Computed density, transverse speed of sound and Poisson's ratio for crystals that contain antimony

We calculate density, transverse speed of sound and Poisson's ratio for 12 crystals that contain antimony with LDA, running CP2K, and list the results below. Unlike the other columns, the mean atomic mass is read off the formula rather than computed.

```
crystal	structure	density (g/cm³)	transverse speed of sound (km/s)	mean atomic mass (u)	Poisson's ratio
B4SbAs3	P-43m	5.676	4.61	49	0.150
Ca4Sb2O	I4/mmm	4.140	3.06	60	0.221
Al2SbAs	P-4m2	4.121	2.99	63	0.259
Al2SbAs	R3m	4.114	2.97	63	0.260
Ga3SbP2	P3m1	4.881	2.94	65	0.260
Al2In2SbP3	Pm	4.252	2.82	62	0.286
Ga4SbAs3	P-43m	5.505	2.70	78	0.249
Al3GaSb4	Pm	4.690	2.62	80	0.261
Ga5In3Sb8	I-4m2	5.762	2.14	104	0.279
ZnSnSb2	I-42d	5.903	2.13	107	0.274
In2SbP	R-3m	6.788	1.97	96	0.333
Bi3Sb	Pm	9.399	1.48	187	0.285
```

The transverse speed of sound is highest for B4SbAs3 (4.61 km/s) and lowest for Bi3Sb (1.48 km/s). The table shows the transverse speed of sound mostly running against the mean atomic mass: higher mean atomic mass, lower transverse speed of sound.

Al2SbAs (P-4m2) and Al2In2SbP3 do not fit the tendency. With the higher mean atomic mass (63 u against 62 u), Al2SbAs (P-4m2) still has the higher transverse speed of sound (2.99 km/s against 2.82 km/s). We split the table: 4 crystals contain arsenic and average 3.32 km/s for the transverse speed of sound, the remaining ones 2.40 km/s.